Electron affinity, minimum direct gap and ionisation energy of films with (11-20) faces that contain oxygen

For 17 films with (11-20) faces that contain oxygen, the electron affinity, minimum direct gap and ionisation energy were calculated with PBE in CP2K 2026.2 and collected in the table below. The geometries used here came from an earlier relaxation with PBEsol.

```
crystal             crystal structure                    film  electron affinity (eV)  minimum direct gap (eV)  ionisation energy (eV)
SrCaO2(11-20)                   P-6m2                   8.5 Å                    1.23                    1.053                   2.286
Sc2CO(11-20)                    P-6m2                   7.5 Å                    2.53                    0.271                   2.800
SrCa3O4(11-20)                   R-3m                   6.9 Å                    1.16                    2.323                   3.486
AlGaCu2O4(11-20)                P-3m1                   4.4 Å                    3.77                    0.792                   4.543
CaAlInO4(11-20)                   R3m                   5.1 Å                    3.28                    1.785                   5.021
Mg5Zn5Se6O4(11-20)                  –  10 Å, O at the surface                    3.61                    1.780                   5.368
MgZnO2(11-20)                     R3m                   4.9 Å                    3.37                    2.270                   5.471
ZnCdO2(11-20)                     R3m                   5.0 Å                    4.56                    1.106                   5.666
La2MgTiO6(11-20)                  R-3                   8.4 Å                    2.76                    3.235                   5.904
LiAlO2(11-20)                    R-3m                   8.4 Å                    2.38                    3.550                   5.930
AlGaIn2O6(11-20)                  R-3                  10.5 Å                    5.22                    1.446                   6.669
ScInO3(11-20)                     R3c                  10.8 Å                    4.55                    2.128                   6.675
TiZnO3(11-20)                     R-3                   5.1 Å                    4.05                    2.864                   6.855
LiNbO3(11-20)                     R-3                   7.8 Å                    3.19                    3.894                   6.970
LiBiO3(11-20)                    R-3c                   5.4 Å                    6.65                    0.505                   7.158
Li2NbBiO6(11-20)                  R-3                  10.4 Å                    6.28                    1.061                   7.300
SrAs2O6(11-20)                  P-31m                   9.8 Å                    4.84                    2.547                   7.392
```

Of the crystals listed, LiBiO3(11-20) had the largest electron affinity, 6.65 eV, and SrCa3O4(11-20) had the smallest electron affinity, 1.16 eV. The crystals with the larger electron affinity generally also had the higher ionisation energy.

Compared with LiAlO2(11-20), AlGaCu2O4(11-20) had a larger electron affinity, 3.77 eV against 2.38 eV, but a lower ionisation energy, 4.543 eV against 5.930 eV, contrary to the tendency. The 3 crystals that contain calcium had a mean electron affinity of 1.89 eV, the others a mean of 4.13 eV.